**Computed formation energy, band gap and effective hole mass for a set of crystals that contain potassium**

We report the formation energy, band gap and effective hole mass of 6 crystals that contain potassium, calculated at the PBE level with GPAW. It is well established that PBE tends to underestimate band gaps relative to experiment.

```
crystal           formation energy (eV/atom)  band gap (eV)  hole mass (mₑ)
KYTi2O6 (Amm2)                       -2.9760           2.32            1.41
K2O (P-3)                            -0.9539           1.76            3.45
K3BiS4 (Cmc2_1)                      -0.7816           1.22            1.45
K2CuSb (Cmcm)                        -0.3301           1.12            1.32
K4Si9Sn3P12 (Pm)                     -0.2366           0.89            3.44
KSn3P3 (Pnma)                        -0.2262           1.07            0.66
```

The largest band gap in the table belongs to KYTi2O6 (2.32 eV), and the smallest to K4Si9Sn3P12 (0.89 eV). In broad terms, the band gap tends to be smaller where the formation energy is higher. KSn3P3 and K4Si9Sn3P12 run counter to this tendency. The formation energy of KSn3P3 (-0.2262 eV/atom) exceeds that of K4Si9Sn3P12 (-0.2366 eV/atom), whereas the band gap of KSn3P3 (1.07 eV) is larger than that of K4Si9Sn3P12 (0.89 eV).